**Results for films that contain phosphorus: surface energy and mean nearest-neighbour distance**

This section turns to 11 films that contain phosphorus, whose surface energy and mean nearest-neighbour distance were computed with PET-MAD-S 1.6 as implemented in UPET 0.3.1 and are listed in the table that follows.

| crystal | crystal structure | film | surface energy (J/m²) | mean nearest-neighbour distance (Å) |
|---|---|---|---|---|
| CuSi2P3(11-20) | P3m1 | 3.7 Å | 0.53 | 2.1688 |
| Al3Ga2AsP4(010) | Cm | 7.8 Å | 0.92 | 2.3418 |
| Al2AsP(11-20) | P3m1 | 11.8 Å | 0.82 | 2.3684 |
| WP(11-20) | WC type | 9.6 Å | 2.40 | 2.4097 |
| ZrCuSiP(100) | P4/nmm | 7.1 Å | 1.93 | 2.4258 |
| Al2SbP(11-20) | R3m | 16.6 Å | 0.60 | 2.4396 |
| Ga6Sb3AsP2(10-10) | P31m | 18.7 Å | 0.45 | 2.4432 |
| SrCaCu2P2(11-20) | P-3m1 | 6.0 Å | 1.19 | 2.4791 |
| NbP(110) | I4_1md | 10.5 Å | 2.21 | 2.4807 |
| HfMoP(10-10) | P-62m | 5.9 Å | 2.37 | 2.5430 |
| In5SbAsP3(11-20) | R3m | 6.5 Å | 0.64 | 2.5824 |

No clear relation between the mean nearest-neighbour distance and the surface energy emerges from these results. A close match in mean nearest-neighbour distance does not guarantee a similar surface energy: SrCaCu2P2(11-20) and NbP(110), with 2.4791 Å and 2.4807 Å, have a surface energy of 1.19 J/m² and 2.21 J/m² respectively. Of all the crystals listed, WP(11-20) shows the highest surface energy (2.40 J/m²), while the lowest surface energy belongs to Ga6Sb3AsP2(10-10) (0.45 J/m²). Averaging the surface energy separately gives 0.56 J/m² for the 3 crystals that contain antimony and 1.55 J/m² for the rest of the table.